# Table of minimum direct gaps for crystals with the fluorite structure

The table lists the minimum direct gaps of 7 crystals with the fluorite structure, calculated with r2SCAN in GPAW. Geometries were relaxed with PBEsol in a preceding step. Mean atomic masses are taken from the formula and were not calculated.

| crystal | minimum direct gap (eV) | mean atomic mass (u) |
|---|---|---|
| TiO2 | 2.2 | 27 |
| ZrO2 | 4.3 | 41 |
| SnO2 | 2.2 | 50 |
| CeO2 | 2.4 | 57 |
| BaCl2 | 6.1 | 69 |
| HfO2 | 4.4 | 70 |
| PbF2 | 5.0 | 82 |

The minimum direct gap increases at every step of the series TiO2 2.2 eV, ZrO2 4.3 eV, HfO2 4.4 eV, where one element moves down a group. Mean atomic mass and minimum direct gap mostly rise together here. Compare SnO2 and ZrO2: the mean atomic mass is 50 u against 41 u, the minimum direct gap 2.2 eV against 4.3 eV, so SnO2 combines a higher mean atomic mass with a minimum direct gap that is smaller.